Point defects in crystals that contain aluminium compared by maximum gap near the Fermi level, maximum shift of a host atom and outward shift of the neighbours

The table below lists the maximum gap near the Fermi level, maximum shift of a host atom and outward shift of the neighbours of 13 point defects in crystals that contain aluminium, calculated with PBE in VASP.

| crystal | crystal structure | defect | max. gap near the Fermi level (eV) | max. shift of a host atom (Å) | mean outward shift of neighbours (Å) |
|---|---|---|---|---|---|
| Al3GaO6 | Cm | O vacancy (site 5 of 6), cell of 29 atoms | 3.133 | 0.40 | -0.03 |
| AlGaO3 | Cm | O vacancy (site 3 of 6), cell of 29 atoms | 3.116 | 0.27 | -0.14 |
| Al2GaInO6 | Cm | O vacancy (site 3 of 6), cell of 29 atoms | 2.347 | 0.85 | 0.07 |
| AlN | – | N-on-Al antisite, sheet, cell of 32 atoms | 2.293 | 0.35 | -0.35 |
| AlGaInP3 | Imm2 | In-on-Ga antisite, cell of 30 atoms | 1.446 | 0.15 | 0.14 |
| Sc2Al2InN5 | R3m | Sc-on-Al antisite (site 2 of 2), cell of 40 atoms | 1.206 | 0.10 | 0.08 |
| AlInCu2O4 | R-3m | Cu vacancy, cell of 31 atoms | 1.062 | 0.09 | 0.07 |
| AlGa3In2P6 | Cm | Ga vacancy (site 3 of 3), cell of 23 atoms | 0.779 | 0.26 | -0.13 |
| AlSb | Cmc2_1 | Al vacancy, −1% biaxial strain in the (10-10) plane, cell of 31 atoms | 0.660 | 0.34 | -0.31 |
| Al2AsP | P-4m2 | As-on-Al antisite, cell of 32 atoms | 0.451 | 0.18 | 0.14 |
| Al2InSb3 | P3m1 | Al vacancy (site 2 of 2), cell of 23 atoms | 0.385 | 0.31 | -0.22 |
| Al3Sb2As | Imm2 | Sb vacancy, −1% biaxial strain in the (001) plane, cell of 29 atoms | 0.368 | 0.71 | -0.32 |
| Sc2AlGaN4 | P4/mmm | Al-on-Sc antisite, cell of 32 atoms | 0.224 | 0.14 | -0.08 |

Looking at the maximum gap near the Fermi level, the Al-on-Sc antisite in Sc2AlGaN4 is at the low end of the table with 0.224 eV and the O vacancy in Al3GaO6 at the high end with 3.133 eV. No clear link between the maximum shift of a host atom and the maximum gap near the Fermi level shows up in these results. For the 4 crystals that contain oxygen, the mean maximum gap near the Fermi level is 2.414 eV, while the other crystals average 0.868 eV.